The table below lists minimum optical phonon frequency, maximum zone-centre phonon frequency without LO shift and mean nearest-neighbour distance for 7 crystals of space group P-43m, calculated with PET-OMat-S in UPET.

```
crystal	min. optical phonon at Γ (cm⁻¹)	max. phonon at Γ, no LO shift (cm⁻¹)	mean nearest-neighbour distance (Å)
Pd4SnN4	-107.1	425.76	2.19
Ba4GeBr4	34.6	120.44	3.26
Ca4GeBr4	45.4	211.50	2.95
Sr4GeBr4	46.4	149.05	3.10
Zr4Co4Sb3P	97.4	263.22	2.58
Ga3SbN4	101.0	538.99	2.04
GaIn3N4	118.8	568.75	2.07
```

Mean nearest-neighbour distance generally runs against maximum zone-centre phonon frequency without LO shift: crystals whose maximum zone-centre phonon frequency without LO shift is higher mostly have a smaller mean nearest-neighbour distance. GaIn3N4 and Ga3SbN4 do not fit this pattern. Maximum zone-centre phonon frequency without LO shift is higher for GaIn3N4 (568.75 cm⁻¹ against 538.99 cm⁻¹), while its mean nearest-neighbour distance is larger (2.07 Å against 2.04 Å). Negative entries in the phonon table denote imaginary frequencies. Their presence shows that the structure is not stable in this form.